The table lists the effective electron mass, effective hole mass and density of 10 crystals that contain potassium, calculated with PBE+D4 in CP2K.

```
crystal    structure  electron mass (mₑ)  hole mass (mₑ)  density (g/cm³)
KNa2SbS4       I-42m                0.89           1.063             2.80
KAgO          I4/mmm                0.62           2.827             4.04
KBiO2           R-3m                0.34           2.489             6.58
K2NaSbS4       I-42m                0.94           1.354             2.74
K5BaSrSb3      I-4m2                0.16           0.504             3.00
K5Sr2Sb3      I4/mmm                0.16           0.496             2.91
KLi6BiO6        R-3m                0.49           1.769             4.15
KAg3Cl4        Pm-3m                0.29           0.842             4.49
K2BrCl        P4/mmm                0.41           1.442             2.37
K5Ba2Sb3      I4/mmm                0.17           0.541             3.10
```

- The largest effective hole mass in the table is that of KAgO, 2.827 mₑ, and the smallest is that of K5Sr2Sb3, 0.496 mₑ.
- For most crystals in the table, a larger effective electron mass corresponds to a larger effective hole mass.
- This does not hold for KNa2SbS4 and KBiO2: KNa2SbS4 has the larger effective electron mass of the two, 0.89 mₑ compared with 0.34 mₑ, while its effective hole mass of 1.063 mₑ is smaller than the 2.489 mₑ of KBiO2.
- Of the crystals in the table, 3 contain oxygen. Their mean effective hole mass is 2.362 mₑ, while that of the others is 0.892 mₑ.

Not all of these crystals are necessarily possible to make, and this is not shown by calculations of this kind. Some exist only on paper.